### Degree of spin polarisation near the Fermi level and maximum atomic spin moment for crystals that contain copper

We calculated degree of spin polarisation near the Fermi level and maximum atomic spin moment for 10 crystals that contain copper. The method was LDA. The program was CP2K. The results are listed below. The structures used here come from an earlier relaxation with PBEsol. The column of mean atomic mass comes from the chemical formula alone.

```
crystal,degree of spin polarisation (%),mean atomic mass (u),max. spin moment of an atom (μB)
MnAlCdCu (P4mm),8,64,2.995
Mn3CuAs2 (P4mm),29,63,3.392
CoCu (C2/m),62,61,1.590
Cr2Cu2AsP (P4mm),2,56,2.827
FeCu2SnS4 (I-42m),61,54,3.181
Zn3CuO4 (Cm),93,40,0.552
KVCuN2 (P-4m2),3,36,0.596
NaVCuN2 (P-4m2),5,33,0.740
Cu2SiGeO6 (R3),100,32,0.622
Na2CuO2 (P-3m1),100,28,0.471
```

The mean atomic masses mostly follow the maximum atomic spin moments. A crystal with a larger maximum atomic spin moment usually has a higher mean atomic mass. Compare FeCu2SnS4 with CoCu. The maximum atomic spin moment of FeCu2SnS4, 3.181 μB, is larger than the 1.590 μB of CoCu. The mean atomic mass of FeCu2SnS4, 54 u, is lower than the 61 u of CoCu. This goes against the tendency. A further case runs against the tendency. For NaVCuN2, the maximum atomic spin moment is 0.740 μB, and for Zn3CuO4 it is 0.552 μB. The mean atomic mass of NaVCuN2 is lower, at 33 u compared to 40 u for Zn3CuO4. The maximum atomic spin moment ranges from 0.471 μB for Na2CuO2 to 3.392 μB for Mn3CuAs2.